The mean nearest-neighbour distance, density of states near the Fermi level and density were calculated for 17 crystals of space group Imma. The method is PBEsol. The program is VASP 6.6.1. The mean atomic mass comes from the formula, not from the calculations.

\begin{tabular}{lrrrr}
\hline
crystal & mean atomic mass (u) & mean nearest-neighbour distance (Å) & DOS within 0.2 eV of the Fermi level (states/eV per atom) & density (g/cm³) \\
\hline
Si2C & 23 & 1.8170 & 0.3 & 3.1 \\
LaCoO3 & 49 & 2.0117 & 0.7 & 7.5 \\
WMoN & 98 & 2.1047 & 0.5 & 13.6 \\
Si4C & 25 & 2.1570 & 0.1 & 2.5 \\
Cd3SiO & 76 & 2.4166 & 0.2 & 6.9 \\
NbCoRu & 84 & 2.5512 & 1.3 & 10.2 \\
InCuAg & 95 & 2.7197 & 0.3 & 9.4 \\
ZrAlPd & 75 & 2.7230 & 1.1 & 7.4 \\
HfVRe & 139 & 2.7248 & 0.5 & 14.2 \\
CaZn2 & 57 & 2.7517 & 0.5 & 4.7 \\
SrFePt & 113 & 2.7875 & 0.8 & 10.1 \\
LaGa2 & 93 & 2.7982 & 0.6 & 7.0 \\
SrCuPt & 115 & 2.8200 & 0.3 & 10.3 \\
InAg & 111 & 2.8630 & 0.3 & 9.1 \\
InAu & 156 & 2.8872 & 0.3 & 12.7 \\
LaAg2 & 118 & 2.9103 & 0.8 & 8.4 \\
Sn & 119 & 3.0204 & 0.5 & 7.3 \\
\hline
\end{tabular}

Crystals with a higher density mostly have a higher mean atomic mass. Compare NbCoRu and Sn. NbCoRu has a higher density, 10.2 g/cm³ against 7.3 g/cm³. Yet its mean atomic mass is lower, 84 u against 119 u.

Sn has heavier atoms, yet it is less dense than NbCoRu. The reason is that its atoms take up more room. The volume per atom is 26.85 Å³ for Sn and 13.68 Å³ for NbCoRu. A further exception is WMoN compared with LaAg2. The density of WMoN is higher, 13.6 g/cm³ compared with 8.4 g/cm³. Yet its mean atomic mass, 98 u, is lower than the 118 u of LaAg2. LaAg2 is less dense than WMoN because its atoms take up more room. The volumes per atom are 23.24 Å³ and 11.98 Å³. This outweighs the heavier atoms of LaAg2. Mean density of the 3 crystals that contain silicon: 4.2 g/cm³. Mean density of the others: 9.4 g/cm³. The density is highest for HfVRe (14.2 g/cm³) and lowest for Si4C (2.5 g/cm³).